For 17 films that contain arsenic, ionisation energy, minimum direct gap and electron affinity were calculated with PW91 in GPAW and are tabulated below. The geometries come from an earlier PBEsol relaxation.

| crystal | crystal structure | film | ionisation energy (eV) | minimum direct gap (eV) | electron affinity (eV) |
|---|---|---|---|---|---|
| Al2GaAsP2(11-20) | P3m1 | 3.9 Å | 5.777 | 2.13 | 3.8 |
| Al2AsP(11-20) | R3m | 13.8 Å | 5.388 | 1.27 | 4.5 |
| AlGa2As2P(100) | I-4m2 | 7.9 Å | 5.242 | 1.54 | 4.2 |
| GaInAsP(11-20) | P3m1 | 8.1 Å | 5.231 | 1.59 | 3.7 |
| Ga3As2N(100) | Imm2 | 7.5 Å | 5.184 | 1.35 | 3.8 |
| Ga2InAs2P(11-20) | P3m1 | 6.1 Å | 5.168 | 0.69 | 4.7 |
| Ga2AsP(11-20) | R3m | 5.9 Å | 5.152 | 0.54 | 4.8 |
| In3AsP2(11-20) | P3m1 | 10.5 Å | 5.091 | 0.97 | 4.1 |
| GaIn2As2P(11-20) | P3m1 | 8.3 Å | 5.065 | 1.11 | 4.0 |
| AlGaInAs3(100) | – | 8 Å, As at the surface | 5.035 | 1.14 | 4.1 |
| GaInAs2(100) | Pmn2_1 | 8.3 Å | 4.993 | 1.06 | 3.9 |
| AlGa2In2As5(010) | Cm | 8.2 Å | 4.973 | 1.19 | 3.8 |
| GaIn2As3(100) | Imm2 | 8.4 Å | 4.948 | 0.96 | 4.0 |
| In2AsP(110) | – | 8 Å, As at the surface | 4.944 | 1.11 | 3.8 |
| In6Sb2AsP3(010) | Cm | 6.5 Å | 4.927 | 0.76 | 4.4 |
| In3As2P(010) | Imm2 | 19.2 Å | 4.824 | 0.58 | 4.2 |
| NaSrAs(10-10) | P-62m | 13.5 Å | 2.791 | 0.49 | 2.3 |

Of all entries, Al2GaAsP2(11-20) has the largest minimum direct gap, at 2.13 eV, and NaSrAs(10-10) the smallest, at 0.49 eV. Broadly, a crystal with a higher ionisation energy also has a larger minimum direct gap. An exception: Ga2AsP(11-20) has the higher ionisation energy (5.152 eV against 4.944 eV for In2AsP(110)) but a smaller minimum direct gap (0.54 eV against 1.11 eV).